The elastic constant C12, lattice parameter a and Debye temperature of crystals of space group P31m

Listed below are 13 crystals of space group P31m together with their elastic constant C12, lattice parameter a and Debye temperature, as calculated in UPET 0.3.1 at the PET-OMat-S level.

| crystal | C12 (GPa) | a (Å) | elastic Debye temperature (K) |
|---|---|---|---|
| Al3GaB2Sb6 | 33.78 | 7.21 | 291.50 |
| Hg3SeS2 | 37.77 | 7.46 | 158.12 |
| Cd5HgSeS5 | 42.51 | 7.35 | 199.60 |
| In6AsN5 | 73.51 | 6.42 | 336.24 |
| Al5GaP2N4 | 82.28 | 5.88 | 668.86 |
| MgCd3Co2O6 | 84.26 | 5.97 | 303.44 |
| Sc2Ga3InN6 | 90.82 | 5.84 | 488.63 |
| ScIn5N6 | 91.27 | 6.19 | 392.84 |
| Sc3Al3In5BN12 | 103.56 | 5.83 | 488.31 |
| In5BN6 | 106.90 | 5.92 | 425.05 |
| TaSi5C6 | 108.87 | 5.47 | 766.72 |
| Al6AsN5 | 110.22 | 5.68 | 735.55 |
| Sc3Al2InN6 | 114.79 | 5.92 | 548.51 |

- The elastic constant C12 and the Debye temperature tend to rise together: a higher elastic constant C12 mostly goes with a higher Debye temperature.
- The trend does not hold for In5BN6 and Al5GaP2N4. Although the elastic constant C12 of In5BN6 is higher (106.90 GPa against 82.28 GPa), its Debye temperature of 425.05 K is lower than the 668.86 K of Al5GaP2N4.
- Although In5BN6 and TaSi5C6 are almost matched in elastic constant C12 (106.90 GPa versus 108.87 GPa), they are well apart in Debye temperature (425.05 K versus 766.72 K).